**Calculated surface energy, electron affinity and minimum direct gap of films that contain aluminium**

For 20 films that contain aluminium, surface energy, electron affinity and minimum direct gap were computed. The method was PBE, and the program was VASP. The table shows the results.

```
crystal             crystal structure    film  surface energy (J/m²)  electron affinity (eV)  minimum direct gap (eV)
AlBN2(11-20)                     P3m1   7.2 Å                  0.963                    2.53                     2.45
AlGaAsN(11-20)                    R3m   3.6 Å                  0.164                    3.56                     2.22
Al2GaInP4(010)                     Cm   4.0 Å                  0.591                    3.69                     2.22
Al2Ga3P5(11-20)                   R3m   3.9 Å                  0.622                    3.73                     2.14
AlCuS2(110)                     I-42d   7.6 Å                  0.492                    3.72                     1.90
Al3SbAs2(11-20)                  P3m1   4.2 Å                  0.482                    3.68                     1.89
AlN(10-10)                   P6_3/mmc   8.6 Å                  1.847                    3.02                     1.77
AlInP2(11-20)                     R3m   8.1 Å                  0.661                    4.02                     1.75
AlGa3SbAs3(11-20)                P3m1   4.1 Å                  0.392                    3.72                     1.70
Al3Ga2As5(11-20)                  R3m   8.1 Å                  0.640                    4.09                     1.51
AlP(110)                  zinc blende  13.5 Å                  0.893                    4.62                     1.43
Al2Ga2AsP3(11-20)                 R3m   9.8 Å                  0.755                    4.43                     1.35
ScAlN2(100)                      C2/m  19.7 Å                  1.015                    3.04                     1.02
GaAlAs2(100)                       C2  20.3 Å                  0.641                    4.11                     1.00
Al3Ga2InSb6(10-10)               P31m   6.7 Å                  0.437                    4.47                     0.99
InAlSb2(11-20)                   P3m1   6.8 Å                  0.388                    4.41                     0.95
Sc5AlN6(100)                     C2/m   9.4 Å                  2.496                    2.61                     0.73
Al3Ga2As3P2(100)                 Imm2   6.0 Å                  0.770                    4.94                     0.67
Al2In3As4P(11-20)                 R3m   6.3 Å                  0.536                    4.63                     0.66
Al3AsP2(100)                   Pmn2_1   5.9 Å                  0.874                    5.10                     0.58
```

A larger electron affinity mostly goes with a smaller minimum direct gap. AlInP2(11-20) and Sc5AlN6(100) break the trend. The electron affinity is larger for AlInP2(11-20) (4.02 eV) than for Sc5AlN6(100) (2.61 eV). The minimum direct gap is larger for AlInP2(11-20) (1.75 eV) than for Sc5AlN6(100) (0.73 eV).

For AlN(10-10) and ScAlN2(100), the electron affinity is close: 3.02 eV and 3.04 eV. The minimum direct gap, however, is 1.77 eV for AlN(10-10) and 1.02 eV for ScAlN2(100). AlBN2(11-20) has the largest minimum direct gap in the table, 2.45 eV. The smallest minimum direct gap belongs to Al3AsP2(100), with 0.58 eV.